Computed volume per atom, density and formation energy for crystals of space group P3m1

These are calculated values, not measured ones: volume per atom, density and formation energy for 8 crystals of space group P3m1, computed with r2SCAN using VASP. The mean atomic mass is given by the composition, so it does not come out of the calculations.

<table>
<tr><th>crystal</th><th>mean atomic mass (u)</th><th>volume per atom (Å³)</th><th>density (g/cm³)</th><th>formation energy (eV/atom)</th></tr>
<tr><td>ZnHg2Te3</td><td>141.56</td><td>33.2</td><td>7.090</td><td>-0.30</td></tr>
<tr><td>CuAgAuSn</td><td>121.77</td><td>19.7</td><td>10.271</td><td>0.07</td></tr>
<tr><td>AgSn</td><td>113.29</td><td>22.3</td><td>8.449</td><td>0.19</td></tr>
<tr><td>Ni4Pt3SiGe3</td><td>96.91</td><td>14.2</td><td>11.304</td><td>-0.31</td></tr>
<tr><td>CoPd3Te2S2</td><td>87.19</td><td>18.1</td><td>7.989</td><td>-0.19</td></tr>
<tr><td>Cd8TeSe3S4</td><td>87.00</td><td>27.9</td><td>5.187</td><td>-0.73</td></tr>
<tr><td>Ge5SnTeSe5</td><td>83.69</td><td>25.1</td><td>5.541</td><td>-0.18</td></tr>
<tr><td>ZrHfRuN3</td><td>68.80</td><td>11.0</td><td>10.367</td><td>-1.26</td></tr>
</table>

The volume per atom and the density tend to move in opposite directions in this table. Compare ZnHg2Te3 with Cd8TeSe3S4: at 33.2 Å³ against 27.9 Å³, the volume per atom of ZnHg2Te3 is larger, while its density of 7.090 g/cm³ is higher than the 5.187 g/cm³ of Cd8TeSe3S4.

Although the atoms in ZnHg2Te3 take up more room, ZnHg2Te3 has the higher density because its atoms are heavier on average, 141.56 u compared with 87.00 u for Cd8TeSe3S4. Since density is mean atomic mass over volume per atom, that accounts for it fully. The mean volume per atom is 26.1 Å³ among the 4 crystals that contain tellurium and 16.8 Å³ among the others.